# A table of band gap and density for crystals that contain hydrogen

I ran HSE06+D3(BJ) calculations in the unnamed code for 17 crystals that contain hydrogen, and the table below gives the band gap and density that came out of them.

```json
[
  {"crystal": "H3C4S", "structure": "P2_1/c", "band gap (eV)": 3.439, "density (g/cm³)": 1.500},
  {"crystal": "H3C8NOF2", "structure": "P2_1/c", "band gap (eV)": 1.691, "density (g/cm³)": 1.769},
  {"crystal": "ZnH6C2", "structure": "P2_1/c", "band gap (eV)": 5.471, "density (g/cm³)": 1.810},
  {"crystal": "PH2C8OF3", "structure": "P-1", "band gap (eV)": 2.152, "density (g/cm³)": 1.844},
  {"crystal": "ZnH10C10N2F4", "structure": "P2_1/c", "band gap (eV)": 3.794, "density (g/cm³)": 1.882},
  {"crystal": "PH20C20S12O4F6", "structure": "P-1", "band gap (eV)": 0.000, "density (g/cm³)": 1.926},
  {"crystal": "CuH12C4N20F2", "structure": "P4nc", "band gap (eV)": 4.085, "density (g/cm³)": 2.077},
  {"crystal": "CuH12C4I2N20", "structure": "P4nc", "band gap (eV)": 2.834, "density (g/cm³)": 2.299},
  {"crystal": "ZnH10C10Br4N2", "structure": "P2_1/c", "band gap (eV)": 2.842, "density (g/cm³)": 2.470},
  {"crystal": "TeH4CN2", "structure": "P2_1/c", "band gap (eV)": 4.006, "density (g/cm³)": 2.491},
  {"crystal": "CdH6C2", "structure": "P2_1/c", "band gap (eV)": 4.901, "density (g/cm³)": 2.524},
  {"crystal": "TeH3C4", "structure": "P2_1/c", "band gap (eV)": 2.593, "density (g/cm³)": 2.852},
  {"crystal": "HSeC2", "structure": "C2/c", "band gap (eV)": 1.666, "density (g/cm³)": 2.933},
  {"crystal": "As2TeH4C", "structure": "P2_1/c", "band gap (eV)": 1.868, "density (g/cm³)": 3.364},
  {"crystal": "TeH2C6S2I2", "structure": "P-1", "band gap (eV)": 1.281, "density (g/cm³)": 3.470},
  {"crystal": "H2SeC6S2I2", "structure": "P-1", "band gap (eV)": 0.238, "density (g/cm³)": 3.538},
  {"crystal": "HgH4C3Br2N", "structure": "P-1", "band gap (eV)": 3.799, "density (g/cm³)": 4.117}
]
```

The band gap ranges from 0.000 eV for PH20C20S12O4F6 up to 5.471 eV for ZnH6C2. In this set of crystals, knowing the density tells you little about the band gap. With a density of 1.810 g/cm³, ZnH6C2 is almost level with PH2C8OF3 at 1.844 g/cm³, but the band gap is 5.471 eV for ZnH6C2 and 2.152 eV for PH2C8OF3.